The table below lists 11 films with (100) faces that contain aluminium together with their density of states near the Fermi level, surface energy and work function, all of which were calculated with PBEsol in VASP.

| crystal | crystal structure | film | DOS within 0.2 eV of the Fermi level (states/eV per atom) | surface energy (J/m²) | work function (eV) |
|---|---|---|---|---|---|
| Nb2AlN3(100) | C2/m | 4.7 Å | 0.524 | 3.0 | 4.211 |
| AlWMo(100) | I4mm | 4.8 Å | 1.002 | 3.1 | 4.046 |
| SrAl4(100) | I4/mmm | 6.6 Å | 0.512 | 1.0 | 3.894 |
| Ti3Al2Ga(100) | C2/m | 12.6 Å | 1.088 | 2.3 | 4.021 |
| NbAl2Ni(100) | I-4m2 | 9.4 Å | 0.801 | 2.0 | 4.222 |
| AlBP2(100) | C2/m | 17.6 Å | 0.156 | 0.8 | 5.315 |
| V2Al5(100) | P4/mbm | 9.0 Å | 0.943 | 2.1 | 4.249 |
| TaAl3(100) | I4/mmm | 11.5 Å | 0.399 | 2.2 | 4.411 |
| AlNi(100) | C2/m | 21.4 Å | 0.561 | 2.1 | 4.546 |
| Al2Cu3(100) | C2/m | 10.6 Å | 0.298 | 1.7 | 4.505 |
| ZnAlPd4(100) | Pmn2_1 | 8.1 Å | 0.386 | 1.7 | 4.735 |

- Crystals with a higher density of states near the Fermi level tend to have a higher surface energy as well, although this is a tendency rather than a strict rule.
- Compare NbAl2Ni(100) with TaAl3(100): NbAl2Ni(100) has the higher density of states near the Fermi level, 0.801 states/eV per atom against 0.399 states/eV per atom, while its surface energy of 2.0 J/m² is lower than the 2.2 J/m² of TaAl3(100).
- A further exception is V2Al5(100): its density of states near the Fermi level of 0.943 states/eV per atom is higher than the 0.524 states/eV per atom of Nb2AlN3(100), yet its surface energy, 2.1 J/m², is lower than that of Nb2AlN3(100), 3.0 J/m².
- The density of states near the Fermi level ranges from 0.156 states/eV per atom for AlBP2(100) up to 1.088 states/eV per atom for Ti3Al2Ga(100), so these two crystals mark the lowest and the highest density of states near the Fermi level in the table.